Table of Debye temperature, formation energy and Poisson's ratio: crystals that contain carbon

Listed below are 6 crystals that contain carbon with their Debye temperature, formation energy and Poisson's ratio. All values were calculated with PBEsol, using GPAW 26.7.0.

```
crystal,structure,elastic Debye temperature (K),formation energy (eV/atom),Poisson's ratio
Sn2PbC3,P3m1,403.16,0.979,0.23
Ge7C,P3m1,361.54,0.347,0.25
Si7C,P-43m,673.14,0.172,0.24
NbWSiC,P3m1,445.27,-0.209,0.33
LaYB4C4,P4/m,742.67,-0.470,0.22
Zr3TaC4,Pm-3m,678.03,-0.899,0.21
```

Broadly, as the formation energy rises here, the Debye temperature falls. Not every pair follows the tendency. Sn2PbC3 has a higher formation energy than Ge7C (0.979 eV/atom and 0.347 eV/atom), but its Debye temperature is higher (403.16 K and 361.54 K). At the top of the range in formation energy stands Sn2PbC3, with 0.979 eV/atom. At the bottom stands Zr3TaC4, with -0.899 eV/atom.